## Calculated shear modulus, volume per atom, Poisson's ratio and elastic constant C13 of crystals of space group P3m1

The table below lists the shear modulus, volume per atom, Poisson's ratio and elastic constant C13 of 7 crystals of space group P3m1, all of which were calculated with MACE-MPA-0 in MACE 0.3.16.

```
crystal	shear modulus (GPa)	volume per atom (Å³)	Poisson's ratio	C13 (GPa)
Rb2KTa2NbO9	34.9	13.7	0.3416	35.9
Al2InSb3	21.5	31.8	0.2993	27.2
Zr2HfCN2	162.2	12.3	0.2414	163.9
GaAuSe2	7.5	26.3	0.4221	43.6
TaNbVC3	189.3	10.6	0.2509	215.7
Cu2PtRh	64.6	13.7	0.3385	106.7
NbMoSiC	66.5	13.0	0.3580	180.8
```

Of all the crystals listed, TaNbVC3 shows the highest shear modulus (189.3 GPa) and GaAuSe2 the lowest (7.5 GPa). The volume per atom and the shear modulus broadly move in opposite directions, so that crystals whose volume per atom is larger usually have a lower shear modulus.

One pair that departs from this trend is Al2InSb3 and GaAuSe2. Although the volume per atom of Al2InSb3 is larger (31.8 Å³ compared with 26.3 Å³), its shear modulus of 21.5 GPa is higher than the 7.5 GPa found for GaAuSe2. Averaged over the 3 crystals that contain carbon, the shear modulus comes to 139.3 GPa, compared with 32.1 GPa for the others.